Crystals of three elements: elastic constant C44 and bulk modulus

The table below lists the elastic constant C44 and bulk modulus of 12 crystals of three elements, all calculated with PET-OMat-S in UPET.

\begin{tabular}{lrrr}
\hline
crystal & structure & C44 (GPa) & bulk modulus (GPa) \\
\hline
In5C3N & P6\_3mc & 48.4 & 93.71 \\
CoRuB2 & I-4m2 & 97.6 & 267.91 \\
Fe9Co5Ni2 & P4/mmm & 115.8 & 169.08 \\
CaY2Ge2 & P4/mbm & 46.2 & 61.68 \\
TaVSe8 & P422 & 25.1 & 47.57 \\
NiAgSb2 & P-3m1 & 30.8 & 81.19 \\
Pb2SeS & R-3m & 38.1 & 48.13 \\
Al5BiP4 & I-4 & 53.0 & 70.49 \\
Co2NiRu3 & P-3m1 & 39.7 & 232.95 \\
Hf3Fe8W & P3m1 & 62.0 & 123.07 \\
CaLi9Co2 & P6/mmm & 5.8 & 19.67 \\
SrCuSb & half-Heusler & 2.4 & 45.77 \\
\hline
\end{tabular}

The highest elastic constant C44 belongs to Fe9Co5Ni2 (115.8 GPa), while SrCuSb has the lowest (2.4 GPa). As a rule of thumb, the elastic constant C44 follows the bulk modulus here. A crystal whose bulk modulus is higher mostly has an elastic constant C44 that is higher. Compare Co2NiRu3 and Al5BiP4: the bulk modulus is higher for Co2NiRu3 (232.95 GPa, against 70.49 GPa), while the elastic constant C44 is lower (39.7 GPa, against 53.0 GPa).